## Crystals that contain oxygen compared by minimum direct gap, mean nearest-neighbour distance and formation energy

The table below lists the minimum direct gap, mean nearest-neighbour distance and formation energy of 17 crystals that contain oxygen, as calculated with r2SCAN in the unnamed plane-wave code.

```
crystal,minimum direct gap (eV),mean nearest-neighbour distance (Å),formation energy (eV/atom)
LiCu7O4 (C2/m),1.13,1.828,-0.6639
ZnGaTlO4 (R3m),0.87,1.995,-1.4777
ZnO (R3m),1.21,1.971,-1.6311
ScIn2Cu3O6 (C2/m),1.40,1.910,-1.7331
Y3Si5N9O (Pbcm),3.47,1.812,-1.7714
MgZn4O5 (I4/mmm),3.21,2.121,-1.8194
WSnO5 (Amm2),0.75,1.894,-1.9359
CaZnO2 (P3m1),1.82,2.040,-2.2370
NbBiO4 (Pnna),3.55,1.949,-2.3043
KTi2BiO6 (P4/mmm),2.63,2.094,-2.6176
TaNbV2O10 (Pm),2.23,1.768,-2.6963
Al4O5 (Cmcm),1.43,1.818,-2.7924
Ba3Ti2SnO9 (Cmm2),2.91,2.113,-3.0967
CaHf2PbO6 (Imm2),3.98,2.152,-3.1844
La2ScAlO6 (R3),4.61,2.052,-3.4457
LaAlO3 (R-3c),4.44,2.027,-3.6196
La2Lu2Y2O9 (P3m1),4.19,2.300,-3.7199
```

The largest minimum direct gap in the table belongs to La2ScAlO6 (4.61 eV), the smallest to WSnO5 (0.75 eV). The formation energy and the minimum direct gap tend to move in opposite directions: where the formation energy is higher, the minimum direct gap is mostly smaller. The tendency does not hold for Y3Si5N9O and Al4O5. With a formation energy of -1.7714 eV/atom, Y3Si5N9O exceeds Al4O5 (-2.7924 eV/atom) in this respect, but its minimum direct gap of 3.47 eV is larger than that of Al4O5, which is 1.43 eV. Another case of this kind concerns ZnO and WSnO5. The formation energy of ZnO is higher, at -1.6311 eV/atom as opposed to -1.9359 eV/atom, while its minimum direct gap is larger, with 1.21 eV for ZnO and 0.75 eV for WSnO5. Averaged over the 3 crystals that contain lanthanum, the minimum direct gap is 4.41 eV. For the others it is 2.19 eV.